# Calculated gap between filled and empty levels and maximum atomic spin moment of point defects in crystals that contain oxygen

Table 1 gives calculated values of gap between filled and empty levels and maximum atomic spin moment for 7 point defects in crystals that contain oxygen. The calculations used HSE06 and were run in VASP 6.6.1. The crystal structures were relaxed beforehand with r2SCAN.

| crystal | crystal structure | defect | gap between filled and empty levels (eV) | max. spin moment of an atom (μB) |
|---|---|---|---|---|
| ScVO4 | I4_1/a | Mn-doped, cell of 24 atoms | 3.10 | 1.850 |
| Ta2O5 | Cmmm | 12.5% Pd | 0.62 | 0.327 |
| NiO | rock salt | 6.25% Au | 0.00 | 1.748 |
| LiNbO3 | R3c | Ru-doped, cell of 40 atoms | 2.70 | 2.063 |
| In2Si2O7 | C2/m | Ge-doped, cell of 33 atoms | 1.12 | 0.388 |
| NiWO4 | P2/c | W-on-Ni antisite, cell of 24 atoms | 0.00 | 2.217 |
| WO3 | P6/mmm | 16.7% Pt | 0.00 | 0.632 |

Within this table, the maximum atomic spin moment and the gap between filled and empty levels show no evident correlation.